I computed the mean nearest-neighbour distance and shear modulus for 7 crystals of three elements with SG4, using VASP, and collect the results in the following table. I obtained the mean atomic mass from the formula of each crystal, not from the calculations.

```
crystal          structure  mean nearest-neighbour distance (Å)  shear modulus (GPa)  mean atomic mass (u)
Ga3InSb4             P-43m                                 2.67                   25                   101
Hg2SeS               P-4m2                                 2.58                   14                   128
AlCuTe2             Pmn2_1                                 2.54                   22                    86
BaGeO3    cubic perovskite                                 2.11                  117                    52
AlIn3O4               Amm2                                 2.01                   23                    54
AlInO2                I4mm                                 1.98                   35                    43
MgAl2O4             spinel                                 1.92                   98                    20
```

I find the highest shear modulus for BaGeO3 (117 GPa) and the lowest for Hg2SeS (14 GPa). The mean atomic mass and the shear modulus tend to move in opposite directions: where the mean atomic mass is higher, the shear modulus is mostly lower. I note an exception in Ga3InSb4 and AlCuTe2: Ga3InSb4 has the higher mean atomic mass (101 u, against 86 u for AlCuTe2), while its shear modulus of 25 GPa is higher than the 22 GPa of AlCuTe2. The 4 crystals that contain oxygen have a mean shear modulus of 68 GPa. For the others the mean is 20 GPa.